## Computed band gap, ionisation energy and electron affinity for films that contain tantalum

This table holds calculated band gap, ionisation energy and electron affinity for 6 films that contain tantalum, obtained with HSE06 in VASP. Before these calculations, the crystal structures were relaxed with PBE.

```
crystal           crystal structure    film  band gap (eV)  ionisation energy (eV)  electron affinity (eV)
CaTa2O6(100)               P4_2/mnm   9.8 Å          4.394                     8.7                   4.259
TaVO5(010)                   P2_1/m   9.4 Å          2.642                     7.5                   4.852
TaNbO5(100)                  Pmn2_1   9.6 Å          3.510                     7.3                   3.783
YTaO4(100)                    I-4m2   6.0 Å          3.050                     6.6                   3.570
Ba2ScTaS6(11-20)                R-3  14.1 Å          1.708                     6.4                   4.734
TaAs(100)                    I4_1md   3.5 Å          0.495                     5.1                   4.647
```

A larger band gap tended to go with a higher ionisation energy. TaNbO5(100) and TaVO5(010) went against this. TaNbO5(100) had the larger band gap, 3.510 eV against 2.642 eV, but its ionisation energy, 7.3 eV, was lower than the 7.5 eV of TaVO5(010).